Calculated density, volume per atom and density of states near the Fermi level of crystals of three elements

The table below lists the density, volume per atom and density of states near the Fermi level of 8 crystals of three elements, calculated with PBE in Quantum ESPRESSO. Unlike the other columns, the mean atomic mass is derived from the formula alone and was not calculated.

```
crystal          structure  density (g/cm³)  mean atomic mass (u)  volume per atom (Å³)  DOS within 0.2 eV of the Fermi level (states/eV per atom)
Ca2Hg3Ge              R-3m             8.26                 125.8                 25.27                                                       0.47
PdPtSi        half-Heusler            11.61                 109.9                 15.71                                                       0.48
SrCuO2                Cmcm             5.16                  45.8                 14.75                                                       0.18
Al2CoCu               Cmme             5.86                  44.1                 12.51                                                       0.12
MnAl2Co             P4/mmm             5.72                  42.0                 12.18                                                       0.65
Mn3AlC               Pm-3m             6.15                  40.8                 11.00                                                       0.78
CaVO3     cubic perovskite             4.22                  27.8                 10.94                                                       0.32
Ti4C3N               Pm-3m             5.01                  30.2                 10.00                                                       0.23
```

- There is a general tendency for the volume per atom to be larger in crystals with a higher mean atomic mass.
- Not every pair follows the trend, however. Ti4C3N has a higher mean atomic mass than CaVO3, with 30.2 u compared with 27.8 u, but its volume per atom of 10.00 Å³ is smaller than the 10.94 Å³ of CaVO3.
- Of the crystals in the table, Ca2Hg3Ge has the largest volume per atom at 25.27 Å³, and Ti4C3N the smallest at 10.00 Å³.